Calculated with r2SCAN+D3(BJ)-ATM in the unnamed plane-wave code, the surface energy, mean nearest-neighbour distance and minimum direct gap of 9 films that contain fluorine are listed here.

| crystal | crystal structure | film | surface energy (J/m²) | mean nearest-neighbour distance (Å) | minimum direct gap (eV) |
|---|---|---|---|---|---|
| GaInF6(11-20) | R-3 | 10.3 Å | 0.92 | 1.88 | 4.23 |
| KSrCO3F(11-20) | P-6m2 | 10.5 Å | 0.58 | 1.82 | 4.32 |
| KCaCO3F(11-20) | P-6m2 | 10.3 Å | 0.61 | 1.76 | 4.73 |
| Li2TiF6(001) | P4_2/mnm | 13.6 Å | 0.40 | 1.89 | 5.17 |
| BaZnF4(010) | Cmc2_1 | 21.8 Å | 0.43 | 2.10 | 5.42 |
| KF(110) | rock salt | 9.4 Å | 0.55 | 2.58 | 5.48 |
| SrF2(311) | fluorite | 8.8 Å | 1.13 | 2.36 | 5.90 |
| RbSbF6(11-20) | R-3 | 15.5 Å | 0.18 | 2.02 | 6.26 |
| K2NaAlF6(110) | Fm-3m | 8.6 Å | 0.70 | 2.02 | 6.32 |

Of all entries, K2NaAlF6(110) has the largest minimum direct gap (6.32 eV) and GaInF6(11-20) the smallest (4.23 eV). Crystals with a larger minimum direct gap mostly have a larger mean nearest-neighbour distance as well. An exception is K2NaAlF6(110). Its minimum direct gap, 6.32 eV, is larger than that of KF(110), 5.48 eV, but its mean nearest-neighbour distance, 2.02 Å, is smaller than the 2.58 Å of KF(110). Mean nearest-neighbour distance values of 1.76 Å for KCaCO3F(11-20) and 1.88 Å for GaInF6(11-20) give another exception: the mean nearest-neighbour distance of KCaCO3F(11-20) is smaller, although its minimum direct gap is larger (4.73 eV against 4.23 eV).